The Poisson's ratio and mean nearest-neighbour distance of 12 crystals of space group P4/mmm were calculated with SevenNet-0, using SevenNet, and are given in the table.

| crystal | Poisson's ratio | mean nearest-neighbour distance (Å) |
|---|---|---|
| Ba2ScTaO6 | 0.248 | 2.1916 |
| Ti2CN | 0.251 | 2.1426 |
| Zr2CN | 0.278 | 2.3337 |
| TiSiPb2O6 | 0.280 | 2.0295 |
| CaCuO2 | 0.282 | 2.0805 |
| Hf2CN | 0.283 | 2.2946 |
| HfVB2 | 0.299 | 2.3056 |
| ZrTiPb2O6 | 0.303 | 2.1698 |
| Pb2SeS | 0.303 | 3.0564 |
| CaCuS2 | 0.368 | 2.4788 |
| Ta3WMo2 | 0.417 | 2.8035 |
| MnPd | 0.420 | 2.7117 |

Crystals with a larger mean nearest-neighbour distance mostly have a higher Poisson's ratio, with some exceptions. One exception: the mean nearest-neighbour distance of Zr2CN is larger than that of ZrTiPb2O6, 2.3337 Å against 2.1698 Å, yet its Poisson's ratio, 0.278, is lower than 0.303. Likewise, Ba2ScTaO6 has a larger mean nearest-neighbour distance than TiSiPb2O6 (2.1916 Å vs. 2.0295 Å) but a lower Poisson's ratio (0.248 vs. 0.280). Down the group, Poisson's ratio rises at each step: Ti2CN 0.251, Zr2CN 0.278, Hf2CN 0.283. The 3 crystals that contain carbon have a mean Poisson's ratio of 0.271, the rest 0.324.